### Table of density and volume per atom for crystals that contain antimony

For 10 crystals that contain antimony we calculated the density and volume per atom with MACE-MPA-0, using MACE 0.3.16, and the results are collected in the following table. We list the mean atomic mass for reference. It is worked out from the formula, not from the calculations.

| crystal | structure | density (g/cm³) | mean atomic mass (u) | volume per atom (Å³) |
|---|---|---|---|---|
| AuBi2Sb2 | Aea2 | 9.90 | 171.69 | 28.8 |
| Ga2SbAs | P3m1 | 5.20 | 84.03 | 26.9 |
| Al2Ga2SbAs3 | Cm | 4.51 | 67.49 | 24.9 |
| AlB2Sb2As | P3m1 | 5.05 | 61.17 | 20.1 |
| SnPbBiSbCl2O4 | Cm | 6.63 | 79.15 | 19.8 |
| B3Sb2As | Imm2 | 5.77 | 58.48 | 16.8 |
| Cu3Sb | Fm-3m | 8.53 | 78.10 | 15.2 |
| TaBi2SbO8 | Cmmm | 8.01 | 70.72 | 14.7 |
| K2NbSbO6 | Pmm2 | 4.88 | 38.89 | 13.2 |
| LiSbO3 | R-3 | 4.99 | 35.34 | 11.8 |

On the whole, the volume per atom goes up with the mean atomic mass: where the mean atomic mass is higher, the volume per atom tends to be larger too. Not every pair fits. Cu3Sb has a mean atomic mass of 78.10 u and AlB2Sb2As one of 61.17 u, so the mean atomic mass of Cu3Sb is higher, but the volume per atom of Cu3Sb is smaller: 15.2 Å³, compared with 20.1 Å³ for AlB2Sb2As. The 4 crystals that contain oxygen have a mean volume per atom of 14.9 Å³, the others one of 22.1 Å³. Calculations of this kind do not show whether all of these crystals can actually be made, and some of them exist only on paper.